Each of the 7 crystals of space group Cmmm that contain nitrogen in the table has been treated with AM05 in VASP 6.6.1, and the lattice parameter b, volume per atom, lattice parameter c and band gap given there are the results of these calculations.

| crystal | b (Å) | volume per atom (Å³) | c (Å) | band gap (eV) |
|---|---|---|---|---|
| Sc2AlInN4 | 8.8988 | 10.85 | 3.11 | 0.8 |
| YSc2InN4 | 9.3295 | 12.36 | 3.28 | 0.7 |
| Sc2GaInN4 | 9.0566 | 11.16 | 3.13 | 0.6 |
| Hf4CN3 | 9.0290 | 11.51 | 3.19 | 0.0 |
| SiPbN2F2 | 7.5304 | 12.12 | 3.00 | 0.0 |
| Zr4CN3 | 9.1617 | 12.01 | 3.24 | 0.0 |
| Ti4CN3 | 8.4539 | 9.42 | 2.98 | 0.0 |

Of the crystals listed, YSc2InN4 has the largest lattice parameter c, at 3.28 Å, and Ti4CN3 the smallest, at 2.98 Å. A larger lattice parameter b generally goes along with a larger lattice parameter c in this table.

Counter to this trend, the lattice parameter b of Sc2GaInN4 (9.0566 Å) is larger than that of Hf4CN3 (9.0290 Å), and yet the lattice parameter c of Sc2GaInN4 (3.13 Å) is smaller than that of Hf4CN3 (3.19 Å). No consistent trend appears in Ti4CN3 2.98 Å, Zr4CN3 3.24 Å, Hf4CN3 3.19 Å: going down the group, the lattice parameter c rises at some steps and falls at others.